# Results for crystals that contain zinc: Debye temperature and density

This table collects calculated values of Debye temperature and density for 15 crystals that contain zinc. The calculations used PET-OMat-S as implemented in UPET.

```
crystal        structure  elastic Debye temperature (K)  density (g/cm³)
Mg2Zn2SeS3          P3m1                          309.6             3.27
MgZn2CdS4           P3m1                          295.4             3.67
Mg3Zn3TeSe3S2       P31m                          259.8             3.86
Na2Zn2SeC           P4mm                          229.2             4.05
Mg2Zn2Te2SeS          Pm                          234.4             4.13
MgZn2CdSe4         P-42m                          240.6             4.67
Zn4CdSe3S2         I-4m2                          269.8             4.81
MgZnCd2Te4          Ama2                          174.6             5.02
Zn4Te2SeS             P1                          247.2             5.09
ZnTe            wurtzite                          210.9             5.42
ZnCdO2             P-4m2                          307.4             5.99
Zn2CdHgTe4            Cm                          170.2             6.01
ZnCdCu4Pb2Te8       Amm2                          156.9             6.24
Ba2ZnTeO6          Fm-3m                          374.0             6.64
HfZn2Ge           P4/mmm                          280.3             9.57
```

The density is highest for HfZn2Ge (9.57 g/cm³). It is lowest for Mg2Zn2SeS3 (3.27 g/cm³). No clear trend links the density to the Debye temperature here. A mean density of 4.10 g/cm³ holds for the 6 crystals that contain magnesium. The rest have a mean of 5.98 g/cm³. These calculations say nothing about whether every crystal listed can be made. A few exist only on paper.